What follows are calculated effective hole mass and band gap for 7 crystals that contain selenium. I did the calculations in CP2K at the PBE+D4 level. I should mention that the geometries were relaxed beforehand with PBE+D3(BJ). Keep in mind that the mean atomic mass is not a computed result. It is fixed by the composition.

\begin{tabular}{lrrrr}
\hline
crystal & structure & mean atomic mass (u) & hole mass (mₑ) & band gap (eV) \\
\hline
GaIn3Se4 & Cm & 91.26 & 0.1 & 0.320 \\
In3Se2S & Cm & 89.08 & 0.1 & 0.415 \\
GaIn3Se3S & P3m1 & 85.39 & 0.2 & 0.465 \\
Ga4TeSe3 & P3m1 & 80.43 & 0.1 & 0.408 \\
AlGa2InSe4 & P3m1 & 74.64 & 0.3 & 0.843 \\
GaInSeS & R3m & 73.89 & 0.3 & 0.548 \\
Ga3InSe2S2 & P3m1 & 68.26 & 0.3 & 0.932 \\
\hline
\end{tabular}

I see a general trend: a larger band gap usually comes with a larger effective hole mass. The spread in band gap is set by Ga3InSe2S2, at 0.932 eV, and GaIn3Se4, at 0.320 eV.